### Crystals of space group Cc that contain tellurium and their formation energy, longitudinal speed of sound, transverse speed of sound and bulk modulus

So what we're looking at is formation energy, longitudinal speed of sound, transverse speed of sound and bulk modulus for 8 crystals of space group Cc that contain tellurium, all calculated with PET-MAD-S 1.6 in UPET.

| crystal | formation energy (eV/atom) | longitudinal speed of sound (km/s) | transverse speed of sound (km/s) | bulk modulus (GPa) |
|---|---|---|---|---|
| GaCuTeS | -0.512 | 4.4 | 2.3 | 64 |
| MgCd2TeS2 | -0.973 | 4.0 | 1.9 | 50 |
| Ga2TeSeS | -0.679 | 3.5 | 2.1 | 30 |
| Cu2HgSiTe3Se | -0.104 | 3.3 | 1.6 | 48 |
| AlGa2Cd3Bi3Te3 | -0.292 | 3.2 | 1.7 | 40 |
| GaInTeS2 | -0.697 | 3.2 | 1.9 | 24 |
| ZnHg2Te3 | -0.339 | 3.0 | 1.5 | 42 |
| BiSbTe3 | -0.109 | 2.0 | 1.0 | 17 |

- For formation energy, the two ends are Cu2HgSiTe3Se at -0.104 eV/atom and MgCd2TeS2 at -0.973 eV/atom.
- If you sort by formation energy, the transverse speed of sound mostly goes down, so a higher formation energy tends to come with a lower transverse speed of sound.
- Against the trend, GaCuTeS has a higher formation energy than MgCd2TeS2, -0.512 eV/atom against -0.973 eV/atom, and a transverse speed of sound that is higher, 2.3 km/s against 1.9 km/s.
- The 4 crystals that contain sulfur have a mean formation energy of -0.715 eV/atom, and the rest have one of -0.211 eV/atom.